# Density and volume per atom for a set of crystals of two elements

Calculations with PBEsol in VASP 6.6.1 provided the density and volume per atom of 17 crystals of two elements, which are summarized in the table below. The mean atomic mass listed in the table is not a calculated result. It follows directly from the chemical formula.

```json
[
  {"crystal": "TlAu3", "structure": "Cu3Au type", "density (g/cm³)": 17.67, "mean atomic mass (u)": 199, "volume per atom (Å³)": 18.7},
  {"crystal": "PtSb2", "structure": "fluorite", "density (g/cm³)": 10.37, "mean atomic mass (u)": 146, "volume per atom (Å³)": 23.4},
  {"crystal": "WF2", "structure": "CdI2 type", "density (g/cm³)": 10.35, "mean atomic mass (u)": 74, "volume per atom (Å³)": 11.9},
  {"crystal": "MnPd", "structure": "CsCl type", "density (g/cm³)": 9.47, "mean atomic mass (u)": 81, "volume per atom (Å³)": 14.2},
  {"crystal": "LaBi", "structure": "P4/mmm", "density (g/cm³)": 9.35, "mean atomic mass (u)": 174, "volume per atom (Å³)": 30.9},
  {"crystal": "HfSi", "structure": "rock salt", "density (g/cm³)": 9.23, "mean atomic mass (u)": 103, "volume per atom (Å³)": 18.6},
  {"crystal": "MoP", "structure": "WC type", "density (g/cm³)": 7.45, "mean atomic mass (u)": 63, "volume per atom (Å³)": 14.2},
  {"crystal": "Sn3Se", "structure": "I4mm", "density (g/cm³)": 7.38, "mean atomic mass (u)": 109, "volume per atom (Å³)": 24.5},
  {"crystal": "ZnO", "structure": "Cmcm", "density (g/cm³)": 6.33, "mean atomic mass (u)": 41, "volume per atom (Å³)": 10.7},
  {"crystal": "CaSb2", "structure": "P2_1/m", "density (g/cm³)": 5.77, "mean atomic mass (u)": 95, "volume per atom (Å³)": 27.2},
  {"crystal": "MoS2", "structure": "R3m", "density (g/cm³)": 4.97, "mean atomic mass (u)": 53, "volume per atom (Å³)": 17.8},
  {"crystal": "TiC", "structure": "Cm", "density (g/cm³)": 4.91, "mean atomic mass (u)": 30, "volume per atom (Å³)": 10.1},
  {"crystal": "Al3Cu2", "structure": "Cm", "density (g/cm³)": 4.77, "mean atomic mass (u)": 42, "volume per atom (Å³)": 14.5},
  {"crystal": "TiS", "structure": "WC type", "density (g/cm³)": 4.63, "mean atomic mass (u)": 40, "volume per atom (Å³)": 14.3},
  {"crystal": "SnH2", "structure": "P2_1", "density (g/cm³)": 4.49, "mean atomic mass (u)": 40, "volume per atom (Å³)": 14.9},
  {"crystal": "TiAl3", "structure": "I4mm", "density (g/cm³)": 3.44, "mean atomic mass (u)": 32, "volume per atom (Å³)": 15.6},
  {"crystal": "MgS", "structure": "CsCl type", "density (g/cm³)": 2.75, "mean atomic mass (u)": 28, "volume per atom (Å³)": 17.0}
]
```

The density and the mean atomic mass tend to rise together: a higher density usually comes with a higher mean atomic mass. Against this trend, WF2 has a higher density than Sn3Se (10.35 g/cm³ versus 7.38 g/cm³), and still the mean atomic mass of WF2 is lower: 74 u against 109 u. Although the atoms of Sn3Se are heavier than those of WF2, Sn3Se is the less dense of the two. This follows from the volume per atom, which is 24.5 Å³ for Sn3Se and 11.9 Å³ for WF2. Since density is mean atomic mass over volume per atom, the larger volume outweighs the heavier atoms. If the table is split into the 3 crystals that contain sulfur and the remainder, the mean density is 4.12 g/cm³ in the first group and 7.93 g/cm³ in the second. At the upper end of the density column stands TlAu3 with 17.67 g/cm³. At the lower end stands MgS with 2.75 g/cm³. LaBi and HfSi have nearly the same density (9.35 g/cm³ and 9.23 g/cm³), but their mean atomic mass differs clearly: 174 u against 103 u.